We calculate formation energy and band gap for 10 crystals that contain lithium with LDA, using Quantum ESPRESSO, and list them below. The mean atomic mass is not a calculated result. It follows from the formula.

| crystal | formation energy (eV/atom) | band gap (eV) | mean atomic mass (u) |
|---|---|---|---|
| Li6MgCl8 (Fm-3m) | −2.050 | 6.0 | 23.30 |
| Li2Si2O5 (Ccc2) | −2.961 | 5.3 | 16.67 |
| Li5Br2Cl3 (R-3m) | −1.944 | 5.2 | 30.09 |
| Li2TaNbO6 (C2/c) | −2.906 | 3.7 | 38.37 |
| LiAgCl2 (I4_1/amd) | −1.250 | 1.4 | 46.43 |
| Li2CuO2 (C2/m) | −1.495 | 0.2 | 21.88 |
| LiGa2Ru (Heusler) | −0.373 | 0.0 | 61.86 |
| LiCdPtSn (F-43m) | −0.517 | 0.0 | 108.28 |
| LiLaVAs2 (Pmmm) | −0.686 | 0.0 | 69.33 |
| LiMgPtSn (F-43m) | −0.720 | 0.0 | 86.26 |

Splitting the table gives a mean band gap of 4.2 eV for the 3 crystals that contain chlorine and 1.3 eV for the rest. Across the table, formation energies and band gaps mostly move in opposite directions. Exceptions exist, among them Li6MgCl8 and Li2Si2O5. The formation energy of Li6MgCl8 is higher (−2.050 eV/atom versus −2.961 eV/atom), while its band gap is larger (6.0 eV versus 5.3 eV).

With LDA, calculated band gaps tend to fall below measured values.